Calculations with HSEsol in VASP were carried out for 6 sheets that contain germanium, and the resulting electron affinity, ionisation energy and band gap are tabulated below. The calculations were performed on structures previously relaxed with PBE+D3(BJ).

| crystal | form | electron affinity (eV) | ionisation energy (eV) | band gap (eV) |
|---|---|---|---|---|
| GePbAs2 | 2 layers | 4.5 | 5.005 | 0.50 |
| GeSnSe4 | 2 layers | 5.6 | 6.292 | 0.68 |
| CrGeTe3 | 2 layers | 4.4 | 5.295 | 0.91 |
| GeSn3Se8 | single layer | 5.4 | 6.426 | 1.01 |
| Cr2SiGeTe6 | 2 layers | 4.3 | 5.343 | 1.01 |
| GeAsSe | single layer | 3.5 | 6.299 | 2.77 |

Crystals with a larger band gap are generally found to have a higher ionisation energy as well, although the trend is not followed in every case. An exception to this is found in CrGeTe3 and GeSnSe4. The band gap of CrGeTe3 is larger (0.91 eV against 0.68 eV), yet its ionisation energy is lower, at 5.295 eV compared with 6.292 eV. The highest ionisation energy in the table is found for GeSn3Se8, at 6.426 eV, and the lowest ionisation energy for GePbAs2, at 5.005 eV.